# Data on films with (0001) faces: density of states near the Fermi level and maximum atomic spin moment

The density of states near the Fermi level and maximum atomic spin moment of the 8 films with (0001) faces in the following table are calculated values, obtained with WC as implemented in FLEUR. The crystal structures used here had been relaxed beforehand with PBEsol.

```
crystal        crystal structure                     film  DOS within 0.2 eV of the Fermi level (states/eV per atom)  max. spin moment of an atom (μB)
VSi2(0001)                     –   10 Å, V at the surface                                                       0.69                              0.84
Fe3Sn(0001)                    –   8 Å, Sn at the surface                                                       0.71                              2.37
Co(0001)                P6_3/mmc                    4.0 Å                                                       0.77                              1.73
CoIr2(0001)            CdI2 type                   12.7 Å                                                       1.29                              1.54
Ti6InPb(0001)                  –  10 Å, In at the surface                                                       1.32                              0.49
CoNi3(0001)             P6_3/mmc                    6.0 Å                                                       1.47                              1.88
Ni(0001)                     hcp                    4.0 Å                                                       1.86                              0.73
Pr2O3(0001)                P-3m1                    5.9 Å                                                       2.00                              1.93
```

Across these entries, the maximum atomic spin moment does not follow the density of states near the Fermi level in any recognizable way.